Table of volume per atom and formation energy for crystals that contain germanium

Calculations with PBEsol in VASP give the volume per atom and formation energy for each of the 9 crystals that contain germanium in the table.

| crystal | structure | volume per atom (Å³) | formation energy (eV/atom) |
|---|---|---|---|
| Ge2Te6C | C222 | 38.2 | 0.57 |
| Si3GeSnPb3 | Cm | 29.1 | 0.33 |
| V2Ge2Te5 | P-3m1 | 24.8 | -0.10 |
| TlAuGe | P6_3mc | 22.0 | 0.11 |
| Nb4SiGe2Sn3 | Imm2 | 20.6 | 0.02 |
| GeSn3C4 | P-43m | 14.9 | 0.69 |
| Al3PdPt3Ge | P1 | 14.6 | -0.86 |
| Ni3PtGe4 | P4/mmm | 13.4 | -0.12 |
| Hf2TaGeO8 | Pmm2 | 10.7 | -2.83 |

No crystal in the table has a formation energy above that of GeSn3C4, which is 0.69 eV/atom, and none has one below that of Hf2TaGeO8, which is -2.83 eV/atom. There is a general trend in the table. When the formation energy is higher, the volume per atom is in most cases larger as well. Not every pair follows the tendency. GeSn3C4 has the higher formation energy (0.69 eV/atom, compared with -0.10 eV/atom for V2Ge2Te5), yet its volume per atom is smaller (14.9 Å³, compared with 24.8 Å³).